Calculations with PBE0@PBE in GPAW 26.7.0 supply the band gaps of 8 crystals of space group Cm that contain sulfur, which the following table sets side by side. All calculations start from crystal structures that r2SCAN has already relaxed. The formula alone fixes the mean atomic mass, so this column is not a computed result.

```
crystal      band gap (eV)  mean atomic mass (u)
ZnHgS2                 2.1                  82.5
Cd5SeS4                2.4                  76.9
Zn2CdHgS4              2.5                  71.5
ZnCd9Hg2S12            2.6                  77.6
ZnCd5S6                2.9                  68.3
ZnCd3S4                3.0                  66.4
CdZnS2                 3.2                  60.5
Mg2Zn2SeS3             4.1                  44.3
```

The table shows an opposing tendency: a higher mean atomic mass usually goes with a smaller band gap. The trend does not hold for ZnCd9Hg2S12 and Cd5SeS4. The mean atomic mass of ZnCd9Hg2S12 (77.6 u) exceeds that of Cd5SeS4 (76.9 u), while the band gap of ZnCd9Hg2S12 (2.6 eV) is larger than the 2.4 eV of Cd5SeS4. No crystal here has a band gap above that of Mg2Zn2SeS3, 4.1 eV, and none falls below that of ZnHgS2, 2.1 eV.